## Films that contain oxygen: band gap and ionisation energy

The table below lists the band gap and ionisation energy of 10 films that contain oxygen, all calculated with r2SCAN+rVV10 in the unnamed plane-wave code.

```
crystal	crystal structure	film	band gap (eV)	ionisation energy (eV)
YTaO4(110)	C2/c	4.7 Å	5.0	6.5
Y2Si2O7(110)	C2/m	5.4 Å	4.3	6.3
HfO2(010)	Pnma	9.9 Å	4.3	7.4
Si2N2O(110)	Cmc2_1	9.4 Å	4.2	6.9
SiGeO4(110)	I4_1md	4.3 Å	4.0	9.1
NbAlO4(010)	Pbcn	11.3 Å	3.2	7.1
SrW2O6(010)	C2/m	4.4 Å	3.0	6.6
InHO2(100)	Pmn2_1	16.7 Å	2.3	6.7
NbVO5(010)	Cm	5.5 Å	2.1	6.9
InGaZnO4(11-20)	R3m	8.4 Å	1.9	6.2
```

Sorting by band gap tells little about the ionisation energy here, as the two do not appear to be related. The 3 crystals that contain silicon have a mean band gap of 4.2 eV, against 3.1 eV for the rest.